**Calculated density of states near the Fermi level and work function for a set of films that contain copper**

For each of 16 films that contain copper, we calculated the density of states near the Fermi level and work function with LDA, using CP2K. The crystal structures used here had been relaxed beforehand with PBEsol.

```
crystal          crystal structure                     film  DOS within 0.2 eV of the Fermi level (states/eV per atom)  work function (eV)
Zr2Cu(110)                  I4/mmm                    6.8 Å                                                        1.4                 4.2
NiCu(10-10)                   R-3m                    4.3 Å                                                        1.3                 5.2
Ti2CuAg(110)                  P4mm                    4.5 Å                                                        1.3                 4.4
YCu2(100)                     Imma                    4.2 Å                                                        0.8                 4.0
CoCuSn2(11-20)               P-3m1                    7.9 Å                                                        0.8                 4.7
CuO(101)                         –    8 Å, O at the surface                                                        0.7                 5.8
Al2CoCu(110)                P4/mmm                    6.0 Å                                                        0.6                 4.9
CuSe2(001)                    Pa-3                   12.1 Å                                                        0.6                 5.1
MnAl2Cu(110)                P4/mmm                    5.9 Å                                                        0.5                 4.7
Cu3Sn2Pb3(0001)                  –  11 Å, Cu at the surface                                                        0.5                 4.7
Cu2AgSn(001)                  Cmcm                    4.4 Å                                                        0.5                 4.8
CuSn(10-10)              NiAs type                   14.3 Å                                                        0.4                 4.6
In4Cu(110)                    Ccce                   11.0 Å                                                        0.4                 4.3
CuAg(11-20)                   P3m1                    6.9 Å                                                        0.3                 4.7
CuAg2Sn(010)                P2_1/m                    9.1 Å                                                        0.3                 4.9
MgCu4P2(001)                     –   9 Å, Mg at the surface                                                        0.2                 5.1
```

CuO(101) has the largest work function in the set, at 5.8 eV, while the smallest work function belongs to YCu2(100), at 4.0 eV. Set against the density of states near the Fermi level, the work function of these crystals shows no evident trend.